Let's look at 13 crystals of space group C2/m. We use the unnamed code with PBEsol to calculate their effective hole mass, volume per atom and Debye temperature, and the table sums them up.

| crystal | hole mass (mₑ) | volume per atom (Å³) | elastic Debye temperature (K) |
|---|---|---|---|
| Na7Ag2P3 | 1.1 | 36.19 | 201.2 |
| In2IBr | 0.2 | 32.61 | 138.5 |
| Cs3La2LuS6 | 0.7 | 29.89 | 234.7 |
| Na2Ag7P3 | 0.6 | 28.53 | 162.2 |
| PbSbS2Br | 0.7 | 27.58 | 182.7 |
| Ga2HgSe2 | 0.2 | 26.32 | 147.5 |
| Sc2Se3 | 0.6 | 23.40 | 282.7 |
| Cd5PbS6 | 0.5 | 20.57 | 279.1 |
| NaIn3Ag2S6 | 0.4 | 19.62 | 272.4 |
| SrCa4O5 | 0.8 | 14.20 | 596.5 |
| Ti3Pb2O8 | 0.6 | 13.52 | 349.7 |
| Y3Sc2InN6 | 0.5 | 13.04 | 628.0 |
| Ti3GeO8 | 2.0 | 10.12 | 761.2 |

If we scan the Debye temperature column, Ti3GeO8 comes out on top and In2IBr ends up at the bottom. If we compare any two crystals, the one with the higher Debye temperature most often has the smaller volume per atom. Take Na7Ag2P3 and Ga2HgSe2. The Debye temperature of Na7Ag2P3 is higher, 201.2 K against 147.5 K, but its volume per atom, 36.19 Å³, is larger than that of Ga2HgSe2, 26.32 Å³. The same thing happens with Cs3La2LuS6 and PbSbS2Br. Going from PbSbS2Br to Cs3La2LuS6, the Debye temperature rises from 182.7 K to 234.7 K, and still the volume per atom of Cs3La2LuS6, at 29.89 Å³, is larger than the 27.58 Å³ of PbSbS2Br. If we split the table, the 3 crystals that contain oxygen average 569.1 K in Debye temperature, while the rest average 252.9 K.